For 18 silver-doped crystals that contain oxygen I computed the maximum atomic spin moment and gap between filled and empty levels with HSE06 in VASP, and the results are collected in the table below. The geometries used here come from an earlier relaxation with r2SCAN.

```
crystal	crystal structure	defect	max. spin moment of an atom (μB)	gap between filled and empty levels (eV)
MgMoO4	P2/c	Ag-doped, cell of 24 atoms	0.54	1.0
MgZnO2	P3m1	Ag-doped, cell of 36 atoms	0.42	1.2
CdSnO3	R32	Ag-doped, cell of 30 atoms	0.40	0.0
CaHf2PbO6	Imm2	Ag-doped, cell of 40 atoms	0.13	0.1
ZnSiO3	R-3	Ag-doped, cell of 40 atoms	0.55	1.4
Mg3Zn5O8	Cm	Ag-doped, cell of 32 atoms	0.36	0.9
CaCdC2O6	R-3	Ag-doped, cell of 40 atoms	0.54	1.1
Mg2GeO4	spinel	Ag-doped, cell of 56 atoms	0.48	1.0
MgTi2O5	Cmcm	Ag-doped, cell of 48 atoms	0.53	2.2
TiZnO3	R-3	Ag-doped, cell of 40 atoms	0.54	1.3
MgWO4	P2/c	Ag-doped, cell of 24 atoms	0.55	1.2
MgO	rock salt	Ag-doped, cell of 32 atoms	0.46	0.5
Al2CdSO3	R-3m	Ag-doped, cell of 28 atoms	0.28	0.6
Ba6Ni5O15	R32	Ag-doped, cell of 26 atoms	1.93	1.8
ZnSnO3	R3c	Ag-doped, cell of 40 atoms	0.50	1.3
GeO2	P4_12_12	Ag-doped, cell of 24 atoms	0.30	0.6
LaAlO3	R-3c	Ag-doped, cell of 40 atoms	0.82	2.3
MgZn2O3	P3m1	Ag-doped, cell of 48 atoms	0.27	0.0
```

Ag-doped CaCdC2O6 and Ag-doped MgTi2O5 have nearly the same maximum atomic spin moment (0.54 μB and 0.53 μB), yet their gap between filled and empty levels differs clearly, at 1.1 eV and 2.2 eV. There is a general tendency for the gap between filled and empty levels to be larger where the maximum atomic spin moment is larger, with some exceptions.

One pair that goes against the trend is Ag-doped MgWO4 and Ag-doped MgTi2O5. The maximum atomic spin moment is 0.55 μB for Ag-doped MgWO4 and 0.53 μB for Ag-doped MgTi2O5, while the gap between filled and empty levels is 1.2 eV and 2.2 eV, so the gap between filled and empty levels of Ag-doped MgWO4 is smaller despite its larger maximum atomic spin moment. Ag-doped MgMoO4 versus Ag-doped MgZnO2 breaks the pattern too. Although Ag-doped MgMoO4 is the one with the larger maximum atomic spin moment (0.54 μB, where Ag-doped MgZnO2 has 0.42 μB), its gap between filled and empty levels is smaller, with 1.0 eV for Ag-doped MgMoO4 compared with 1.2 eV for Ag-doped MgZnO2.